### Values of elastic constant C44, elastic constant C11, Young's modulus and transverse speed of sound for a set of crystals that contain oxygen

Below are the elastic constant C44, elastic constant C11, Young's modulus and transverse speed of sound of 8 crystals that contain oxygen, all calculated with PBEsol in CP2K.

| crystal | structure | C44 (GPa) | C11 (GPa) | Young's modulus (GPa) | transverse speed of sound (km/s) |
|---|---|---|---|---|---|
| RbIO3 | R3m | 19.6 | 61.3 | 49.8 | 2.075 |
| Cd2SeO | P-4m2 | 13.8 | 106.1 | 38.0 | 1.473 |
| Cu2O | Pn-3m | 4.7 | 134.8 | 16.5 | 0.955 |
| LaLuO3 | P-6m2 | 32.0 | 145.1 | 107.5 | 2.573 |
| ZrSO | P2_13 | 58.0 | 212.3 | 146.5 | 3.318 |
| Sc3AlO6 | R3 | 96.3 | 347.1 | 239.6 | 4.829 |
| WSiO4 | I-4m2 | 78.7 | 364.2 | 222.8 | 3.425 |
| CaTaNO2 | P4/mmm | 104.8 | 452.8 | 317.0 | 4.243 |

In terms of elastic constant C44, the range runs from 4.7 GPa for Cu2O up to 104.8 GPa for CaTaNO2. Sorted by elastic constant C44, the crystals stand in exactly the same order as sorted by Young's modulus, without exception.